Table of lattice parameter c and Poisson's ratio for crystals of the CdI2 type

For 6 crystals of the CdI2 type I calculated the lattice parameter c and Poisson's ratio with LDA, running the calculations in SIESTA. The results are in the table that follows.

| crystal | c (Å) | Poisson's ratio |
|---|---|---|
| MgCl2 | 5.658 | 0.264 |
| SiSe2 | 5.939 | 0.224 |
| ZrS2 | 5.579 | 0.216 |
| PtS2 | 4.460 | 0.208 |
| HfS2 | 5.652 | 0.207 |
| HfSe2 | 5.961 | 0.204 |

The largest lattice parameter c in the table belongs to HfSe2, at 5.961 Å, and the smallest to PtS2, at 4.460 Å. There is no clear tendency linking the Poisson's ratios and the lattice parameters c of these crystals. I find almost the same Poisson's ratio for PtS2 and HfS2, 0.208 against 0.207, while the lattice parameter c differs clearly: 4.460 Å against 5.652 Å.